Data for crystals that contain palladium: minimum direct gaps

The table below lists the minimum direct gaps of 10 crystals that contain palladium, as I calculated them with GLLB-SC in GPAW 26.7.0. I had relaxed the crystal structures with PBE before these calculations. No calculation was needed for the mean atomic mass, since the formula fixes it.

| crystal | structure | minimum direct gap (eV) | mean atomic mass (u) |
|---|---|---|---|
| Hf2PdPtSiGe | Pmm2 | 0.9 | 127 |
| Rb2Pd3Te4 | Fddd | 1.1 | 111 |
| Ti2PdPtSiGe | Pmm2 | 1.1 | 83 |
| CaPdBr6 | R-3 | 1.6 | 78 |
| Cs2PdI2F4 | C2/m | 1.7 | 78 |
| K2PdCl6 | Fm-3m | 2.3 | 44 |
| CaPdCl6 | R-3 | 2.3 | 45 |
| Li2PdO2 | Immm | 2.9 | 30 |
| K2PdC2 | P-3m1 | 3.3 | 42 |
| CaPdF6 | R-3 | 3.7 | 33 |

I find that a larger minimum direct gap usually goes with a lower mean atomic mass here. The tendency does not hold for K2PdC2 and Li2PdO2. The minimum direct gap of K2PdC2 is larger (3.3 eV against 2.9 eV), but its mean atomic mass (42 u) is higher than that of Li2PdO2 (30 u). Down the group, each replacement lowers the minimum direct gap: CaPdF6 3.7 eV, CaPdCl6 2.3 eV, CaPdBr6 1.6 eV.